Calculated maximum atomic spin moment and lattice parameter a of crystals of space group P4/mmm that contain nitrogen

Here the calculated maximum atomic spin moment and lattice parameter a are shown for 8 crystals of space group P4/mmm that contain nitrogen. The values come from PBEsol calculations carried out in Quantum ESPRESSO. Unlike the other columns, the mean atomic mass needs no calculation, since it is fixed by the formula alone.

```
crystal,mean atomic mass (u),max. spin moment of an atom (μB),a (Å)
TiCrCN,31.5,1.73,2.9783
TaVN2,65.0,0.51,3.0086
NbCrN2,43.2,2.11,3.0269
TaVCN,64.5,0.31,3.0512
ZrCrN2,42.8,2.42,3.1108
Mn4Co4CN,48.2,1.91,3.6871
Mn3NiN,47.5,2.73,3.6919
GaCo6PdN2,55.8,1.35,3.7098
```

As a general tendency, the maximum atomic spin moment and the mean atomic mass move in opposite directions: crystals whose maximum atomic spin moment is larger usually have a lower mean atomic mass. One exception is Mn3NiN compared with TiCrCN: its maximum atomic spin moment is larger, 2.73 μB against 1.73 μB, but its mean atomic mass of 47.5 u is higher than the 31.5 u of TiCrCN.